### Table of density of states near the Fermi level, maximum shift of a host atom and outward shift of the neighbours for magnesium vacancies

Each row gives the calculated density of states near the Fermi level, maximum shift of a host atom and outward shift of the neighbours for one of 13 magnesium vacancies. The calculations used r2SCAN, run in VASP.

| crystal | crystal structure | defect | DOS within 0.4 eV of the Fermi level (states/eV per atom) | max. shift of a host atom (Å) | mean outward shift of neighbours (Å) |
|---|---|---|---|---|---|
| Mg | hcp | Mg vacancy, cell of 35 atoms | 0.4 | 0.02 | −0.017 |
| MgCuSb | half-Heusler | Mg vacancy, cell of 23 atoms | 0.2 | 0.06 | −0.061 |
| LiMg14Zr | Amm2 | Mg vacancy (site 2 of 7), cell of 31 atoms | 0.5 | 0.06 | −0.023 |
| BaMg2 | P6_3/mmc | Mg vacancy (6-fold site), cell of 35 atoms | 0.8 | 0.06 | 0.053 |
| MgTi2O4 | spinel | Mg vacancy, cell of 27 atoms | 0.5 | 0.12 | 0.117 |
| Mg2Ga3Ru | R-3m | Mg vacancy, cell of 23 atoms | 0.4 | 0.12 | −0.021 |
| Mg14AgSb | P-6m2 | Mg vacancy (next to 10 Mg and 2 Sb), cell of 31 atoms | 0.4 | 0.13 | −0.044 |
| Mg5Hg3 | P6_3/mcm | Mg vacancy (8-fold site), cell of 31 atoms | 0.3 | 0.16 | −0.088 |
| MgCu2 | cubic Laves | Mg vacancy, cell of 23 atoms | 0.3 | 0.20 | −0.012 |
| MgRuN2 | R3m | Mg vacancy, cell of 27 atoms | 0.5 | 0.30 | 0.034 |
| LaMgNi4 | F-43m | Mg vacancy, cell of 23 atoms | 0.8 | 0.36 | 0.018 |
| LiMg2Pt | Heusler | Mg vacancy, cell of 31 atoms | 0.3 | 0.95 | −0.445 |
| Mg4Pd3 | R-3 | Mg vacancy (next to 2 Mg and 6 Pd), cell of 27 atoms | 0.4 | 2.46 | −0.310 |

The largest outward shift of the neighbours in the table belongs to the Mg vacancy in MgTi2O4 (0.117 Å), the smallest to the Mg vacancy in LiMg2Pt (−0.445 Å). Crystals with a larger outward shift of the neighbours tend to have a higher density of states near the Fermi level as well. Compare the Mg vacancy in MgCu2 and the Mg vacancy in Mg14AgSb. The outward shift of the neighbours is larger for the Mg vacancy in MgCu2 (−0.012 Å) than for the Mg vacancy in Mg14AgSb (−0.044 Å), while the density of states near the Fermi level is lower for the Mg vacancy in MgCu2 (0.3 states/eV per atom) than for the Mg vacancy in Mg14AgSb (0.4 states/eV per atom).